For 8 crystals that contain nitrogen, the product of resistivity and mean free path and minimum optical phonon frequency given below were calculated with PBEsol in the unnamed plane-wave code.

| crystal | resistivity × mean free path (×10⁻¹⁶ Ω m²) | min. optical phonon at Γ (cm⁻¹) |
|---|---|---|
| NbVN2 (Pmm2) | 50.40 | 263.7 |
| Ta2NbN3 (P-6) | 33.19 | 150.0 |
| TaAlCN (P3m1) | 18.34 | 148.4 |
| ZrWN (P3m1) | 13.35 | 135.3 |
| TiMoN2 (R3m) | 28.96 | 127.3 |
| Hf2N (CdI2 type) | 10.26 | 113.2 |
| Ti2N (rutile) | 12.54 | 78.6 |
| TiInN2 (P4/mmm) | 10.72 | 50.8 |

Crystals with a larger product of resistivity and mean free path tend to have a higher minimum optical phonon frequency as well. Compared with TaAlCN, TiMoN2 has a larger product of resistivity and mean free path (28.96 ×10⁻¹⁶ Ω m² against 18.34 ×10⁻¹⁶ Ω m²) but a lower minimum optical phonon frequency (127.3 cm⁻¹ against 148.4 cm⁻¹), contrary to the trend.